The table lists elastic constant C12 and volume per atom for 16 crystals of space group P3m1. I calculated every value with PET-MAD-S 1.6, running UPET.

<table>
<tr><th>crystal</th><th>C12 (GPa)</th><th>volume per atom (Å³)</th></tr>
<tr><td>AlGaBN3</td><td>194</td><td>9.2</td></tr>
<tr><td>TaW2Mo2C5</td><td>152</td><td>10.7</td></tr>
<tr><td>TiAgIrRu</td><td>133</td><td>15.1</td></tr>
<tr><td>HfTiCN</td><td>131</td><td>11.0</td></tr>
<tr><td>Hf2NbC2N</td><td>125</td><td>11.9</td></tr>
<tr><td>LaScAlN3</td><td>123</td><td>12.3</td></tr>
<tr><td>AlGa4InN6</td><td>122</td><td>11.9</td></tr>
<tr><td>Nb4P3C</td><td>120</td><td>14.9</td></tr>
<tr><td>YGa5N6</td><td>100</td><td>12.4</td></tr>
<tr><td>Nb2Mo2As3C</td><td>89</td><td>15.2</td></tr>
<tr><td>Sn5PbC6</td><td>79</td><td>16.5</td></tr>
<tr><td>Hf2GeSnC2</td><td>79</td><td>18.5</td></tr>
<tr><td>MgSnTeSe</td><td>47</td><td>33.8</td></tr>
<tr><td>Hg6SeS5</td><td>47</td><td>26.7</td></tr>
<tr><td>Zn3HgTe2S2</td><td>40</td><td>25.6</td></tr>
<tr><td>Mg5HgTe3S3</td><td>33</td><td>28.4</td></tr>
</table>

MgSnTeSe has the largest volume per atom in the table, at 33.8 Å³, and AlGaBN3 the smallest, at 9.2 Å³. Where the volume per atom is larger, the elastic constant C12 tends to be lower. Compare TiAgIrRu with AlGa4InN6. The volume per atom of TiAgIrRu is larger (15.1 Å³ against 11.9 Å³), and still its elastic constant C12 of 133 GPa is higher than that of AlGa4InN6, which is 122 GPa. On average, the volume per atom is 29.3 Å³ for the 3 crystals that contain tellurium and 14.3 Å³ for the others.